### The electron affinity, ionisation energy and band gap of films that contain nitrogen

This table gives the electron affinity, ionisation energy and band gap of 12 films that contain nitrogen. The figures were calculated, using r2SCAN within VASP. The crystal structures had been relaxed beforehand with a different method, PBEsol.

\begin{tabular}{lrrrrr}
\hline
crystal & crystal structure & film & electron affinity (eV) & ionisation energy (eV) & band gap (eV) \\
\hline
TaNO(001) & P2\_1/c & 7.7 Å & 5.0 & 7.2 & 2.195 \\
Y2AlGaN4(010) & Cm & 3.5 Å & 1.8 & 3.8 & 2.059 \\
YScAlN3(11-20) & P3m1 & 6.4 Å & 1.7 & 3.4 & 1.758 \\
GaN(10-10) & wurtzite & 11.0 Å & 3.9 & 5.9 & 1.971 \\
ZnGeN2(010) & P2\_1/c & 15.9 Å & 4.2 & 6.0 & 1.817 \\
YScN2(110) & P4/mmm & 4.7 Å & 2.1 & 2.9 & 0.755 \\
Zr3Si3Br2N6F4(010) & – & 7 Å, Br at the surface & 2.9 & 6.0 & 3.184 \\
Ga2AsN(11-20) & R3m & 3.6 Å & 3.3 & 5.7 & 2.406 \\
GeSnN2(010) & Ima2 & 3.8 Å & 4.0 & 5.2 & 1.137 \\
B3PN2(11-20) & P3m1 & 8.3 Å & 4.3 & 4.7 & 0.372 \\
ScInN2(110) & P4/mmm & 11.4 Å & 3.4 & 3.9 & 0.418 \\
InBSbN(11-20) & P3m1 & 3.6 Å & 3.6 & 4.6 & 1.003 \\
\hline
\end{tabular}

There is a tendency, rather than a strict rule, for a higher ionisation energy to accompany a larger electron affinity. The trend does not hold for Zr3Si3Br2N6F4(010) and B3PN2(11-20). Although the ionisation energy of Zr3Si3Br2N6F4(010) is higher (6.0 eV against 4.7 eV), its electron affinity of 2.9 eV is smaller than the 4.3 eV of B3PN2(11-20). The electron affinity ranges from 1.7 eV for YScAlN3(11-20) up to 5.0 eV for TaNO(001). Averaged over the 3 crystals that contain yttrium, the electron affinity is 1.9 eV. For the remaining crystals it is 3.8 eV.